The table lists the product of resistivity and mean free path and volume per atom of 8 crystals of three elements, calculated with PBEsol in VASP 6.6.1.

| crystal | structure | resistivity × mean free path (×10⁻¹⁶ Ω m²) | volume per atom (Å³) |
|---|---|---|---|
| FeNiIr2 | P-6m2 | 6.4 | 12.468 |
| TiFeCo2 | Heusler | 8.5 | 11.750 |
| Al2Ni2Ag | R-3m | 10.1 | 13.391 |
| TiTaN | P4/nmm | 14.3 | 12.437 |
| BaPtSb | P-6m2 | 17.1 | 29.028 |
| Zr2CuSb3 | P-4m2 | 19.7 | 21.407 |
| Zr2PdSb3 | P-4m2 | 19.8 | 21.814 |
| Hf2InC | R3m | 22.1 | 17.204 |

Crystals with a larger volume per atom mostly have a larger product of resistivity and mean free path as well. Compare BaPtSb with Hf2InC: the volume per atom is 29.028 Å³ for BaPtSb and 17.204 Å³ for Hf2InC, while the product of resistivity and mean free path is 17.1 ×10⁻¹⁶ Ω m² and 22.1 ×10⁻¹⁶ Ω m². So the crystal with the larger volume per atom here has the smaller product of resistivity and mean free path. The 3 crystals that contain antimony have a mean product of resistivity and mean free path of 18.9 ×10⁻¹⁶ Ω m², the others a mean of 12.3 ×10⁻¹⁶ Ω m². With 12.468 Å³ and 12.437 Å³, FeNiIr2 and TiTaN almost match in volume per atom, yet they reach a product of resistivity and mean free path of 6.4 ×10⁻¹⁶ Ω m² and 14.3 ×10⁻¹⁶ Ω m².